# Crystals of two elements: calculated elastic constants C44

Calculated values of the elastic constants C44 are presented for 12 crystals of two elements. The calculations were carried out with SevenNet at the SevenNet-0 level. The mean atomic mass listed in the table is obtained from the composition alone and not from the calculations.

<table>
<tr><th>crystal</th><th>mean atomic mass (u)</th><th>C44 (GPa)</th></tr>
<tr><td>CuH (wurtzite)</td><td>32.3</td><td>3</td></tr>
<tr><td>MoAs (I4_1md)</td><td>85.4</td><td>12</td></tr>
<tr><td>Cu2Pt3 (P-3m1)</td><td>142.5</td><td>15</td></tr>
<tr><td>TaAl12 (Im-3)</td><td>38.8</td><td>26</td></tr>
<tr><td>AlP (zinc blende)</td><td>29.0</td><td>39</td></tr>
<tr><td>CoRh (P-3m1)</td><td>80.9</td><td>49</td></tr>
<tr><td>YPt3 (Cu3Au type)</td><td>168.5</td><td>51</td></tr>
<tr><td>NiCu3 (Cu3Au type)</td><td>62.3</td><td>54</td></tr>
<tr><td>Y2O3 (P-3m1)</td><td>45.2</td><td>65</td></tr>
<tr><td>MnPd (P4/mmm)</td><td>80.7</td><td>71</td></tr>
<tr><td>TaAl (P4/mmm)</td><td>104.0</td><td>73</td></tr>
<tr><td>CuPd (CsCl type)</td><td>85.0</td><td>78</td></tr>
</table>

Comparison of the mean atomic mass with the elastic constant C44 reveals no consistent trend across these crystals. Of the crystals considered, CuPd has the highest elastic constant C44, at 78 GPa, whereas CuH has the lowest, at 3 GPa.